**Calculated defect formation energy, outward shift of the neighbours and maximum shift of a host atom of point defects in crystals that contain titanium**

For this exercise we take 11 point defects in crystals that contain titanium and tabulate their defect formation energy, outward shift of the neighbours and maximum shift of a host atom, values that were calculated with PET-OMAD-S using UPET 0.3.1.

\begin{tabular}{lrrrrr}
\hline
crystal & crystal structure & defect & defect formation energy (eV) & mean outward shift of neighbours (Å) & max. shift of a host atom (Å) \\
\hline
Ti4CN3 & Cmmm & C-on-N antisite (site 1 of 2), cell of 32 atoms & 1.96 & -0.017 & 0.028 \\
ZrTi2Pb3O9 & Cm & Ti vacancy (6-fold site), cell of 29 atoms & 12.21 & 0.219 & 1.173 \\
Zr2HfTiN4 & P4/mmm & Hf vacancy, cell of 31 atoms & 3.45 & 0.058 & 0.092 \\
Hf3TiC2N2 & P4mm & C-on-N antisite (next to 5 Hf and 1 Ti), cell of 32 atoms & 1.87 & -0.017 & 0.041 \\
MgTi2O4 & spinel & Ti vacancy, cell of 27 atoms & 1.82 & 0.169 & 0.259 \\
Ti3NbC2 & Imm2 & Nb vacancy, cell of 23 atoms & 4.43 & 0.056 & 0.088 \\
YTi2Ga4 & I4/mmm & Ti-on-Ga antisite, cell of 28 atoms & 1.07 & -0.012 & 0.111 \\
LiTi2S4 & spinel & Ti vacancy, cell of 27 atoms & 4.39 & 0.057 & 0.183 \\
TiTaNbC3 & I4mm & C vacancy (next to 1 Nb, 1 Ta and 4 Ti), cell of 29 atoms & 0.70 & 0.118 & 0.147 \\
TiTaSi4 & Amm2 & Si vacancy (site 3 of 4), cell of 29 atoms & 1.06 & -0.039 & 0.146 \\
HfTiSi4 & F222 & Ti-on-Hf antisite, cell of 36 atoms & -0.28 & -0.055 & 0.068 \\
\hline
\end{tabular}

There is a general tendency for the outward shift of the neighbours to be larger in crystals whose maximum shift of a host atom is larger, even if not every pair follows it. A case that runs against it is the Si vacancy in TiTaSi4, whose maximum shift of a host atom of 0.146 Å exceeds the 0.088 Å of the Nb vacancy in Ti3NbC2, while its outward shift of the neighbours of −0.039 Å is smaller than the value for the Nb vacancy in Ti3NbC2, 0.056 Å. Although the maximum shift of a host atom of the C vacancy in TiTaNbC3 (0.147 Å) is close to that of the Si vacancy in TiTaSi4 (0.146 Å), the two crystals differ clearly in outward shift of the neighbours, with 0.118 Å and −0.039 Å. The maximum shift of a host atom ranges from 0.028 Å for the C-on-N antisite in Ti4CN3 up to 1.173 Å for the Ti vacancy in ZrTi2Pb3O9. We treat the defects as neutral and take their energies for atoms exchanged with the pure elements.